This table holds volume per atom and density of 10 crystals that contain lanthanum. None of it is measured. I calculated everything with LDA in the unnamed plane-wave code. The mean atomic mass is not a calculated result. It follows from the formula.

| crystal | structure | volume per atom (Å³) | mean atomic mass (u) | density (g/cm³) |
|---|---|---|---|---|
| LaTi | CsCl type | 24.2 | 93.39 | 6.41 |
| LaTe | rock salt | 31.9 | 133.25 | 6.93 |
| LaRuAsO | P4/nmm | 17.2 | 82.73 | 7.98 |
| La5Mg | P-62m | 30.6 | 119.81 | 6.50 |
| LaSi2 | I4_1/amd | 20.6 | 65.03 | 5.24 |
| LaPt4Ge12 | Im-3 | 18.4 | 105.34 | 9.51 |
| LaTl3 | Cu3Au type | 26.6 | 188.01 | 11.74 |
| LaIr2Si2 | I4/mmm | 16.9 | 115.90 | 11.36 |
| La2O3 | P-62m | 21.9 | 65.16 | 4.94 |
| LaB6 | Pm-3m | 9.8 | 29.11 | 4.91 |

The mean atomic mass and the density tend to rise together in this table. LaTe and LaPt4Ge12 go against this. LaTe has the higher mean atomic mass (133.25 u against 105.34 u), yet its density is lower: 6.93 g/cm³ against 9.51 g/cm³.

More room per atom explains the result. LaTe has heavier atoms than LaPt4Ge12, but a volume per atom of 31.9 Å³ against 18.4 Å³ makes it the less dense of the two. The density ranges from 4.91 g/cm³ for LaB6 to 11.74 g/cm³ for LaTl3. LDA tends to underestimate volumes slightly. As a result, its densities run slightly high.